What we had here were 15 crystals that contain oxygen, and for each of them we calculated the minimum optical phonon frequency and density with PBEsol, using the unnamed code.

```
crystal	min. optical phonon at Γ (cm⁻¹)	density (g/cm³)
Bi4AsIO4 (C2/m)	-27.5	9.37
TaNbO4 (Cmmm)	103.0	8.01
Ba2SnPbO6 (P4/mmm)	73.7	7.79
LiTaO3 (R-3c)	-163.3	7.39
KTaO3 (Cmmm)	47.7	6.69
ZrGe2O6 (P-31m)	172.3	5.86
ZnTe2O5 (Pbcn)	34.4	5.75
TiSnO4 (I4_1md)	72.5	5.66
SrZrO3 (Imma)	72.9	5.50
NbGaO4 (C2/m)	106.7	5.04
CaZnO2 (R-3m)	88.7	4.98
WGeO5 (I4mm)	-183.2	4.95
Mg2MnZnO4 (P4mm)	113.6	4.95
CaTi2SnO6 (P4mm)	-45.5	4.69
Al2O3 (R3m)	224.6	3.72
```

We looked for a link between minimum optical phonon frequency and density and, for these crystals, did not find a clear one. We grouped together the 3 crystals that contain tantalum. Their density averaged 7.36 g/cm³, while the other crystals averaged 5.69 g/cm³.

In the table we put up, a negative frequency stood for an imaginary one, and that meant the structure was not stable in this form.